Below are the mean nearest-neighbour distance and maximum atomic spin moment of 21 films with (111) faces. The values are results of PBE calculations carried out with VASP.

```
crystal         crystal structure                     film  mean nearest-neighbour distance (Å)  max. spin moment of an atom (μB)
AlNi6Pt(111)                    –   8 Å, Al at the surface                               2.5200                               0.5
Ni2Cu(111)                      –  12 Å, Cu at the surface                               2.4843                               0.6
Ni(111)                       fcc                   22.3 Å                               2.4791                               0.7
Ni2Au3(111)                     –  12 Å, Ni at the surface                               2.6893                               0.7
Ni3Pd(111)             Cu3Au type                    8.4 Å                               2.5246                               0.7
Ni3Au3Pd2(111)                  –   8 Å, Au at the surface                               2.5184                               0.7
CoCu(111)                       –   8 Å, Co at the surface                               2.5216                               1.7
Co2Ru3(111)                     –  11 Å, Co at the surface                               2.5652                               1.7
Co5Ni2(111)                     –  14 Å, Ni at the surface                               2.4720                               1.7
Co3Cu(111)             Cu3Au type                    8.2 Å                               2.4340                               1.8
Co5Pt2(111)                     –  14 Å, Pt at the surface                               2.4720                               1.8
Co3Ag(111)             Cu3Au type                    6.4 Å                               2.4687                               1.8
Co(111)                     Fd-3m                    5.6 Å                               2.3507                               1.9
FeNi2(111)                      –  12 Å, Fe at the surface                               2.4875                               2.6
FeCu(111)                       –   8 Å, Fe at the surface                               2.5216                               2.6
Fe(111)                         –   8 Å, Fe at the surface                               2.3811                               2.8
FeNi3(111)             Cu3Au type                    6.1 Å                               2.4715                               3.0
Fe2Au7(111)                     –   9 Å, Fe at the surface                               2.6511                               3.2
FePd3(111)             Cu3Au type                    6.7 Å                               2.6837                               3.3
MnNi3(111)             Cu3Au type                    8.2 Å                               2.4853                               3.7
MnPt3(111)             Cu3Au type                    4.5 Å                               2.7290                               4.0
```

Of all crystals in the table, MnPt3(111) has the largest maximum atomic spin moment, at 4.0 μB. AlNi6Pt(111) has the smallest, at 0.5 μB. No clear relation between the mean nearest-neighbour distance and the maximum atomic spin moment can be seen in this table. The mean nearest-neighbour distance of Ni3Au3Pd2(111) is 2.5184 Å and that of FeCu(111) is 2.5216 Å, almost equal. Their maximum atomic spin moments differ clearly, 0.7 μB against 2.6 μB. The mean maximum atomic spin moment is 2.9 μB for the 6 crystals that contain iron and 1.6 μB for all other crystals in the table.